We calculate the layer spacing, energy above the bulk and mean nearest-neighbour distance of 14 sheets that contain platinum with LDA, using SIESTA 5.4.2, and collect the results in the table below.

```
crystal         form  layer spacing (Å)  energy above the bulk (J/m²)  mean nearest-neighbour distance (Å)
HfPtTe2Se2  2 layers             6.1652                          0.38                               2.6077
Pt3Te2Se4   2 layers            14.9140                          0.61                               2.5754
Pt2TeSe3    2 layers             9.9364                          0.59                               2.5602
PtSe2       2 layers             5.0650                          0.44                               2.5152
HfPtSe3S    2 layers             5.7164                          0.35                               2.4848
Pt3Se5S     2 layers             4.9647                          0.49                               2.4684
Pt2TeS      4 layers             6.4084                          0.67                               2.4643
PtSnSe2S2   2 layers             5.3345                          0.28                               2.4625
Pt2SnSe3S3  2 layers             5.2713                          0.37                               2.4404
PtSeS       2 layers             4.8592                          0.46                               2.4171
PtSnS4      3 layers             5.2244                          0.30                               2.4150
TaPtSeS3    2 layers             5.6737                          0.36                               2.4136
PtS2        2 layers             4.5028                          0.50                               2.3774
PdPtS4      2 layers             4.4968                          0.62                               2.3638
```

The largest value of the layer spacing belongs to Pt3Te2Se4 (14.9140 Å) and the smallest to PdPtS4 (4.4968 Å). Sorting by layer spacing, we find that the mean nearest-neighbour distance mostly rises along with it. TaPtSeS3 departs from this tendency. Its layer spacing is larger than that of Pt3Se5S (5.6737 Å against 4.9647 Å), but its mean nearest-neighbour distance is smaller (2.4136 Å against 2.4684 Å). For the 4 crystals that contain tellurium, the mean layer spacing is 9.3560 Å, compared with 5.1109 Å for the rest.